This section reports c-axis Drude plasma energy and basal-plane product of resistivity and mean free path of 8 crystals that contain copper, computed with r2SCAN in the unnamed plane-wave code. Structures were taken from a prior relaxation with PBEsol. Mean atomic masses in the table are derived from the formulae, not from the calculations.

```
crystal  structure  c-axis Drude plasma energy (eV)  basal-plane product of resistivity and mean free path (×10⁻¹⁶ Ω m²)  mean atomic mass (u)
AlNiCu        I4mm                              7.0                                                                  7.2                  49.7
Al2CuPt     P4/mmm                              8.1                                                                 10.2                  78.1
CdCuP     P6_3/mmc                              4.2                                                                 17.2                  69.0
Al2CuIr     P4/mmm                              5.1                                                                  8.6                  77.4
CuS      NiAs type                              7.3                                                                 10.6                  47.8
TiCu2Mo       P4mm                              3.1                                                                 10.0                  67.7
AlCuAg2       P3m1                              7.1                                                                  9.7                  76.6
Al4CuRu       I422                              4.4                                                                  8.0                  45.4
```

In this table the basal-plane product of resistivity and mean free path is largest for CdCuP and smallest for AlNiCu, with values of 17.2 ×10⁻¹⁶ Ω m² and 7.2 ×10⁻¹⁶ Ω m². The basal-plane product of resistivity and mean free path and the mean atomic mass show no consistent trend with respect to each other here.